# Calculated volume per atom, effective electron mass and band gap of crystals that contain nitrogen

Here are the volume per atom, effective electron mass and band gap of 6 crystals that contain nitrogen, as obtained from vdW-DF-cx calculations with VASP.

```
crystal          volume per atom (Å³)  electron mass (mₑ)  band gap (eV)
KN3 (R-3m)                       20.4                1.07            4.3
ZrNCl (R-3m)                     17.3                0.86            1.8
YGaN2 (P3m1)                     14.7                0.14            0.9
Hf5SiN8 (R-3m)                   12.3                0.34            1.0
Si2GeSn3N8 (Cm)                  11.2                0.24            1.1
InBN2 (P3m1)                     10.5                0.17            0.8
```

There is a tendency for the band gap to be larger where the effective electron mass is larger. Hf5SiN8 has a larger effective electron mass than Si2GeSn3N8 (0.34 mₑ vs. 0.24 mₑ), yet the band gap of Hf5SiN8 is smaller: 1.0 eV vs. 1.1 eV.